# Band gap and ionisation energy, films that contain oxygen

Band gap and ionisation energy of 8 films that contain oxygen, from MS2 calculations in GPAW 26.7.0. Crystal structures relaxed with PBE before these calculations.

```
crystal         crystal structure                     film  band gap (eV)  ionisation energy (eV)
SiCO4(010)                      –    8 Å, O at the surface          6.167                    8.73
GaPO4(100)                    I-4                    7.5 Å          3.328                    8.63
TiGe2O6(001)                   C2                   17.6 Å          4.281                    8.33
GeO2(001)                P4_2/mnm                    5.8 Å          2.566                    8.31
Al2O3(11-20)                  R-3                    9.7 Å          4.018                    7.50
Mg3Zn2O5(0001)                  –  11 Å, Zn at the surface          2.115                    5.92
MgO(0001)                       –  11 Å, Mg at the surface          3.589                    5.65
Si2TeC2O7(010)                  –   8 Å, Te at the surface          1.908                    5.54
```

Ionisation energy ranges from 5.54 eV for Si2TeC2O7(010) to 8.73 eV for SiCO4(010). Crystals with a larger band gap mostly have a higher ionisation energy. For Al2O3(11-20) the band gap is larger than for GaPO4(100) (4.018 eV, 3.328 eV), but the ionisation energy is lower (7.50 eV, 8.63 eV).